Calculated values of volume per atom and density follow for 12 crystals that contain nickel. Method: HSE12s. Program: the unnamed code. The mean atomic mass comes from the formula, not from the calculations.

| crystal | volume per atom (Å³) | mean atomic mass (u) | density (g/cm³) |
|---|---|---|---|
| Ni2B (I4/mcm) | 8.4 | 42.7 | 8.4 |
| TiNi6Si4 (P-6m2) | 11.5 | 46.6 | 6.7 |
| Ti2Ni (I4/mcm) | 14.6 | 51.5 | 5.9 |
| Al2NiAg (Heusler) | 13.9 | 55.1 | 6.6 |
| TiNi3 (Cu3Au type) | 11.2 | 56.0 | 8.3 |
| FeNi3 (Cu3Au type) | 11.5 | 58.0 | 8.4 |
| Al3NiAg2 (P4/mmm) | 14.9 | 59.2 | 6.6 |
| VNi4Mo (Pmmm) | 11.3 | 63.6 | 9.3 |
| NiCu4Sn (C2) | 13.3 | 71.9 | 9.0 |
| Zr2Ni (I4/mcm) | 18.3 | 80.4 | 7.3 |
| NiAuSn (I4/mmm) | 17.2 | 124.8 | 12.1 |
| Hf2Ni (I4/mcm) | 18.0 | 138.6 | 12.8 |

Crystals with a higher mean atomic mass mostly have a larger volume per atom as well. Not every pair follows the tendency. VNi4Mo has a higher mean atomic mass than Ti2Ni (63.6 u and 51.5 u), but its volume per atom is smaller (11.3 Å³ and 14.6 Å³). The same holds for TiNi3 compared with TiNi6Si4. The mean atomic mass of TiNi3, 56.0 u, is higher than the 46.6 u of TiNi6Si4, yet its volume per atom, 11.2 Å³, is smaller than 11.5 Å³. In the series Ti2Ni 14.6 Å³, Zr2Ni 18.3 Å³, Hf2Ni 18.0 Å³, one element moves down a group, but the volume per atom does not change in one direction throughout.